# Debye temperature, elastic constant C33 and density of crystals that contain oxygen

This brief collects calculated values of Debye temperature, elastic constant C33 and density for 18 crystals that contain oxygen. All calculations were done with CHGNet 0.3.0 in the chgnet package.

```
crystal       structure  elastic Debye temperature (K)  C33 (GPa)  density (g/cm³)
FeCuSO             P3m1                         139.60         86             4.57
Ba2Fe2Se2OF2     I4/mmm                         217.18         56             5.50
MgCd2O3            P3m1                         218.31        140             5.30
Ba2Fe2H2Se2O     I4/mmm                         227.92         45             5.36
MgCd2CuO4           R3m                         258.72        150             5.38
FeSbO3              R3c                         285.11         87             5.81
Ti3GeS4O          P-6m2                         312.94        205             3.81
K2La2V3O10       I4/mmm                         334.43         81             4.90
Ba2ZrO4          I4/mmm                         353.42        158             5.80
Hf2FeNiO6            R3                         353.69        148             8.00
Lu2O3               R-3                         358.94        150             9.15
MgCoO2             P3m1                         394.17        121             3.90
Li2SnO2           P-3m1                         407.24        142             4.74
Mg5CoO6            P3m1                         464.53        112             3.11
Ca3TiCoO6          R-3c                         488.91        216             3.96
AlFeO3              R3c                         632.03        245             4.52
Al2O3               R-3                         811.69        262             3.68
Al2O3              R-3c                         880.01        394             3.86
```

The Debye temperature is highest for Al2O3 (R-3c) and lowest for FeCuSO, with values of 880.01 K and 139.60 K. In most cases, a crystal whose elastic constant C33 is higher also has a higher Debye temperature. The trend does not hold for Ti3GeS4O and Mg5CoO6. Although Ti3GeS4O has a higher elastic constant C33 (205 GPa versus 112 GPa), its Debye temperature is lower, at 312.94 K compared with 464.53 K. The 3 crystals that contain aluminium have a mean Debye temperature of 774.58 K, while the others have a mean of 321.01 K.

Calculations of this kind do not show whether all of these crystals can be made, and some of them exist only on paper.